For each of 7 crystals that contain phosphorus, the mean nearest-neighbour distance and effective electron mass were calculated with PBE, using ABINIT, and are entered in the table.

```
crystal	structure	mean nearest-neighbour distance (Å)	electron mass (mₑ)
Na3PS4	P-42_1c	2.377	0.655
NaPSeS	R3m	2.630	0.183
ScAlGaBP4	P1	2.208	0.437
LiPSe2	Cc	2.400	0.394
Ga3InP4	Cm	2.408	0.104
Li6AsP	P-6m2	2.501	0.293
Ca2PF	P-3m1	2.803	0.262
```

Range of mean nearest-neighbour distance: from 2.208 Å for ScAlGaBP4 up to 2.803 Å for Ca2PF. On the whole, crystals with a larger effective electron mass have a smaller mean nearest-neighbour distance, though not without exception. Against the trend, Ca2PF has a mean nearest-neighbour distance of 2.803 Å, larger than the 2.408 Å of Ga3InP4, even though its effective electron mass of 0.262 mₑ is larger than the 0.104 mₑ of Ga3InP4.